Computed minimum direct gap, effective electron mass and effective hole mass of crystals that contain germanium

The values below were calculated, not measured. They cover minimum direct gap, effective electron mass and effective hole mass for 8 crystals that contain germanium and were obtained with r2SCAN+rVV10 in VASP 6.6.1. The crystal structures had been relaxed with rVV10 beforehand. The mean atomic mass needed no calculation beyond the formula.

```
crystal	minimum direct gap (eV)	electron mass (mₑ)	mean atomic mass (u)	hole mass (mₑ)
GeBiSb3Te7 (P3m1)	0.4	0.131	128.3	0.058
GeBiSbTe4 (R-3m)	0.6	0.113	130.5	0.082
ScGe2SbTe5 (P3m1)	0.4	0.397	105.6	0.119
GeBi3SbSe7 (P3m1)	0.4	0.152	114.5	0.173
GeBiSb3S7 (P3m1)	0.6	0.225	72.6	0.383
GeSe (Pnma)	1.2	0.289	75.8	0.404
Ge4TeSe2S (Pm)	0.9	0.347	76.0	0.434
InGeSb3S7 (P3m1)	0.7	0.245	64.8	0.693
```

The largest effective hole mass was found for InGeSb3S7, at 0.693 mₑ. The smallest effective hole mass was that of GeBiSb3Te7, at 0.058 mₑ. Where the effective hole mass was larger, the mean atomic mass was mostly lower. The comparison of Ge4TeSe2S with GeBiSb3S7 ran the other way. With 0.434 mₑ against 0.383 mₑ, Ge4TeSe2S had the larger effective hole mass, yet its mean atomic mass of 76.0 u was higher than the 72.6 u of GeBiSb3S7.